For 12 crystals that contain nitrogen I calculated the Debye temperature, bulk modulus, Poisson's ratio and estimated Vickers hardness with PET-OMAD-S, using UPET, and collected the results below.

| crystal | structure | elastic Debye temperature (K) | bulk modulus (GPa) | Poisson's ratio | estimated Vickers hardness (GPa) |
|---|---|---|---|---|---|
| Ga5InAs5N | P3m1 | 237.9 | 67.87 | 0.3578 | 3.22 |
| GaIn3As3N | Pmm2 | 265.0 | 68.44 | 0.3081 | 4.55 |
| In4SbN3 | P-43m | 268.6 | 93.38 | 0.3507 | 4.68 |
| In5AsP2N2 | Cm | 294.2 | 79.96 | 0.3113 | 5.21 |
| In2PN | P3m1 | 307.1 | 85.12 | 0.3167 | 5.37 |
| Sn3N4 | P6_3 | 321.5 | 109.74 | 0.3546 | 5.33 |
| Ga2In5N7 | R3m | 400.1 | 139.46 | 0.3200 | 8.62 |
| Ga5BP2N4 | P3m1 | 554.4 | 146.20 | 0.2704 | 11.97 |
| Al2PN | P-4m2 | 658.7 | 122.89 | 0.2719 | 9.98 |
| B3AsPN | P3m1 | 793.8 | 177.04 | 0.2388 | 16.89 |
| SiGe5N8 | R-3m | 842.9 | 239.96 | 0.1937 | 27.89 |
| B4AsN3 | P-43m | 1149.0 | 264.20 | 0.1903 | 31.14 |

As a rule, though with exceptions, the Poisson's ratio is lower where the estimated Vickers hardness is higher. Compare Sn3N4 and GaIn3As3N: Sn3N4 has an estimated Vickers hardness of 5.33 GPa and GaIn3As3N one of 4.55 GPa, so Sn3N4 has the higher estimated Vickers hardness. Its Poisson's ratio is higher, though: 0.3546 for Sn3N4, 0.3081 for GaIn3As3N. The same thing happens with Ga2In5N7 and In5AsP2N2. With 8.62 GPa, Ga2In5N7 has the higher estimated Vickers hardness (against 5.21 GPa for In5AsP2N2), but its Poisson's ratio is higher: 0.3200 against 0.3113. The 3 crystals that contain boron have a mean Poisson's ratio of 0.2332, the others one of 0.3094. The highest Poisson's ratio belongs to Ga5InAs5N (0.3578), the lowest to B4AsN3 (0.1903).